### Electron affinity, ionisation energy and minimum direct gap for a set of films that contain sulfur

We calculated the electron affinity, ionisation energy and minimum direct gap of 10 films that contain sulfur with HSE06@PBE in GPAW and give the results in the table. The crystal structures were relaxed beforehand with PBEsol, a different method from the one used for these values.

```
crystal	crystal structure	film	electron affinity (eV)	ionisation energy (eV)	minimum direct gap (eV)
CsLuS2(11-20)	P6_3/mmc	5.9 Å	1.559	4.496	2.937
La2SO2(11-20)	P-3m1	8.0 Å	1.125	4.894	3.966
Li2S(111)	antifluorite	6.6 Å	1.033	5.381	4.348
Mg2SeS(11-20)	R-3m	9.4 Å	3.437	5.490	2.054
RbInS2(110)	I-42d	7.8 Å	2.471	5.570	3.108
Cd3TeSeS(010)	Cm	6.5 Å	3.711	6.077	2.366
HgS(110)	–	10 Å, S at the surface	4.790	6.084	1.293
ZnCd2SeS2(010)	Imm2	12.2 Å	3.997	6.383	2.385
ZrHfS4(010)	P2_1/c	9.4 Å	5.108	6.939	1.836
MgZnS2(11-20)	R3m	3.9 Å	2.940	7.208	4.268
```

On the whole, the minimum direct gap falls as the electron affinity rises: where the electron affinity is larger, the minimum direct gap tends to be smaller. ZnCd2SeS2(010) and Mg2SeS(11-20) go the other way. Although the electron affinity of ZnCd2SeS2(010) is larger (3.997 eV versus 3.437 eV), its minimum direct gap of 2.385 eV is larger than the 2.054 eV found for Mg2SeS(11-20). The same holds for MgZnS2(11-20) against CsLuS2(11-20). With 2.940 eV, the electron affinity of MgZnS2(11-20) is larger than that of CsLuS2(11-20) (1.559 eV), and still the minimum direct gap of MgZnS2(11-20), 4.268 eV, is larger than that of CsLuS2(11-20), 2.937 eV.